## Calculated values: effective electron mass and band gap of crystals that contain selenium

Calculations with vdW-DF-cx in SIESTA 5.4.2 supplied the effective electron mass and band gap of the 8 crystals that contain selenium shown in the table. Unlike the other columns, the mean atomic mass derives from the formula rather than from the calculations.

```json
[
  {"crystal": "Cd4TeSe3", "structure": "Cm", "electron mass (mₑ)": 0.06, "mean atomic mass (u)": 101.77, "band gap (eV)": 0.47},
  {"crystal": "Zn4TeSe3", "structure": "P-43m", "electron mass (mₑ)": 0.09, "mean atomic mass (u)": 78.25, "band gap (eV)": 1.10},
  {"crystal": "Zn3Cd3Te2Se2S2", "structure": "Pc", "electron mass (mₑ)": 0.09, "mean atomic mass (u)": 84.22, "band gap (eV)": 0.78},
  {"crystal": "Zn3TeSeS", "structure": "Cm", "electron mass (mₑ)": 0.11, "mean atomic mass (u)": 72.46, "band gap (eV)": 1.11},
  {"crystal": "Mg5Zn3Se7S", "structure": "R3m", "electron mass (mₑ)": 0.16, "mean atomic mass (u)": 56.41, "band gap (eV)": 1.70},
  {"crystal": "Na10In2Se3S5", "structure": "P1", "electron mass (mₑ)": 0.27, "mean atomic mass (u)": 42.84, "band gap (eV)": 1.79},
  {"crystal": "Sb4SeS5", "structure": "P2_1/m", "electron mass (mₑ)": 0.44, "mean atomic mass (u)": 72.63, "band gap (eV)": 0.89},
  {"crystal": "Mo2SeS3", "structure": "P3m1", "electron mass (mₑ)": 0.60, "mean atomic mass (u)": 61.18, "band gap (eV)": 0.74}
]
```

The effective electron mass is largest for Mo2SeS3, with 0.60 mₑ, and smallest for Cd4TeSe3, with 0.06 mₑ. On the whole, the mean atomic mass falls as the effective electron mass rises, though the trend admits exceptions. Sb4SeS5 has a larger effective electron mass than Mg5Zn3Se7S (0.44 mₑ against 0.16 mₑ), yet its mean atomic mass is higher, at 72.63 u against 56.41 u. Another counterexample is Mo2SeS3, whose effective electron mass is larger than that of Na10In2Se3S5 (0.60 mₑ against 0.27 mₑ), while its mean atomic mass, at 61.18 u, is higher than the 42.84 u of Na10In2Se3S5. Averaged over the 4 crystals that contain tellurium, the effective electron mass is 0.09 mₑ, compared with 0.37 mₑ for the remaining entries.